For 7 crystals that contain carbon, the density of states near the Fermi level and Fermi velocity were calculated with PBEsol+SOC. The program used was Elk. The table below shows the results. The structures used here are not relaxed with the same method. They were relaxed earlier with r2SCAN. The mean atomic mass follows from the chemical formula alone, so it is not a calculated result.

| crystal | structure | DOS within 0.2 eV of the Fermi level (states/eV per atom) | mean Fermi velocity (×10⁵ m/s) | mean atomic mass (u) |
|---|---|---|---|---|
| TaC | rock salt | 0.3 | 9.48 | 96.48 |
| NbC | rock salt | 0.4 | 8.08 | 52.46 |
| InC | rock salt | 0.5 | 7.79 | 63.42 |
| Sn2C | antifluorite | 0.3 | 7.00 | 83.14 |
| Cu2C | antifluorite | 0.5 | 6.65 | 46.37 |
| TiC | rock salt | 0.2 | 5.48 | 29.94 |
| ZrC | rock salt | 0.2 | 5.35 | 51.62 |

Of all crystals in the table, TaC has the highest Fermi velocity and ZrC the lowest. In general, the mean atomic mass is higher where the Fermi velocity is higher, although there are exceptions. Compare NbC and Sn2C. NbC has the higher Fermi velocity, 8.08 ×10⁵ m/s against 7.00 ×10⁵ m/s. Its mean atomic mass, however, is lower: 52.46 u against 83.14 u.